We look at 15 crystals of three elements. Their density and mean nearest-neighbour distance were calculated with SevenNet-0. The code was SevenNet 0.13.0. Note on the mass column: it is taken from the formula, not from the calculations.

| crystal | mean atomic mass (u) | density (g/cm³) | mean nearest-neighbour distance (Å) |
|---|---|---|---|
| TiAlO3 (R3c) | 25 | 4.158 | 1.92 |
| Hf3SiO8 (Cmmm) | 58 | 8.325 | 1.94 |
| Ga2InN3 (Cmc2_1) | 49 | 6.309 | 2.00 |
| LaVO3 (Pnma) | 48 | 6.230 | 2.10 |
| HfNF (Pmn2_1) | 70 | 8.445 | 2.12 |
| TaPO (P2_1/c) | 76 | 8.711 | 2.17 |
| ZrSeO (P2_13) | 62 | 6.014 | 2.32 |
| LaNi2Si2 (I4/mmm) | 62 | 6.355 | 2.51 |
| TiMoGe (R3m) | 72 | 6.665 | 2.60 |
| Cu3Pt2Ir (P3m1) | 129 | 15.380 | 2.60 |
| AlCuTe2 (I-42d) | 86 | 5.134 | 2.61 |
| CeAu2Si2 (I4/mmm) | 118 | 10.173 | 2.62 |
| KLuS2 (R-3m) | 70 | 4.585 | 2.84 |
| ErAuSn (half-Heusler) | 161 | 10.622 | 2.91 |
| Ca3SnSe (Pm-3m) | 64 | 3.314 | 2.93 |

The mean nearest-neighbour distance ranges from 1.92 Å for TiAlO3 to 2.93 Å for Ca3SnSe. Compare mean nearest-neighbour distance and mean atomic mass. In most cases, the crystal with the larger mean nearest-neighbour distance also has the higher mean atomic mass. The tendency does not hold for Ca3SnSe and Cu3Pt2Ir. The mean nearest-neighbour distance is 2.93 Å for Ca3SnSe and 2.60 Å for Cu3Pt2Ir. The mean atomic mass is 64 u for Ca3SnSe and 129 u for Cu3Pt2Ir, so lower for Ca3SnSe. ErAuSn and Ca3SnSe have nearly the same mean nearest-neighbour distance: 2.91 Å and 2.93 Å. Their mean atomic mass differs clearly: 161 u against 64 u.